Below are the density of states at the Fermi level, volume per atom and maximum atomic spin moment of 9 crystals that contain iron, each obtained from a PBEsol calculation in the unnamed code.

| crystal | structure | DOS at the Fermi level (states/eV per atom) | volume per atom (Å³) | max. spin moment of an atom (μB) |
|---|---|---|---|---|
| MgFeO2 | R-3m | 0.4 | 9.406 | 3.4 |
| FeCu3 | Cu3Au type | 1.9 | 11.465 | 2.6 |
| MnFeCo6 | P4/mmm | 1.7 | 10.256 | 2.4 |
| FeTe | rock salt | 2.3 | 18.884 | 2.4 |
| FeIr3Sn4 | R3 | 0.6 | 16.910 | 1.7 |
| Mn3Fe | Cu3Au type | 1.3 | 10.281 | 1.1 |
| Fe2O3 | R-3c | 1.0 | 8.402 | 0.9 |
| FeCo3B4 | Pm | 0.4 | 7.597 | 0.7 |
| FeNi3B4 | Pm | 0.4 | 7.784 | 0.6 |

In most cases, the density of states at the Fermi level is higher where the volume per atom is larger. One case against the trend: for FeIr3Sn4 the volume per atom is 16.910 Å³ and the density of states at the Fermi level is 0.6 states/eV per atom, for MnFeCo6 the volume per atom is 10.256 Å³ and the density of states at the Fermi level is 1.7 states/eV per atom. The larger volume per atom here comes with the lower density of states at the Fermi level.